### Crystals of space group P2_1/m that contain nickel and their densities of states near the Fermi level

The table below lists the densities of states near the Fermi level of 9 crystals of space group P2_1/m that contain nickel, calculated with r2SCAN in VASP. The structures used here come from an earlier relaxation with PBE, a different method. Unlike the other columns, the mean atomic mass comes from the chemical formula, not from the calculations.

```json
[
  {"crystal": "CoNiCuSn", "mean atomic mass (u)": 75, "DOS within 0.2 eV of the Fermi level (states/eV per atom)": 0.59},
  {"crystal": "Al2Ni", "mean atomic mass (u)": 38, "DOS within 0.2 eV of the Fermi level (states/eV per atom)": 0.44},
  {"crystal": "NiPdGe2", "mean atomic mass (u)": 78, "DOS within 0.2 eV of the Fermi level (states/eV per atom)": 0.33},
  {"crystal": "NiPdSn2", "mean atomic mass (u)": 101, "DOS within 0.2 eV of the Fermi level (states/eV per atom)": 0.33},
  {"crystal": "NiIrSiGe", "mean atomic mass (u)": 88, "DOS within 0.2 eV of the Fermi level (states/eV per atom)": 0.26},
  {"crystal": "NiPtSiGe", "mean atomic mass (u)": 89, "DOS within 0.2 eV of the Fermi level (states/eV per atom)": 0.35},
  {"crystal": "CoNiSiGe", "mean atomic mass (u)": 55, "DOS within 0.2 eV of the Fermi level (states/eV per atom)": 0.35},
  {"crystal": "Ni2Pt", "mean atomic mass (u)": 104, "DOS within 0.2 eV of the Fermi level (states/eV per atom)": 0.85},
  {"crystal": "NiPdSi2", "mean atomic mass (u)": 55, "DOS within 0.2 eV of the Fermi level (states/eV per atom)": 0.31}
]
```

There is no clear tendency between density of states near the Fermi level and mean atomic mass among these crystals.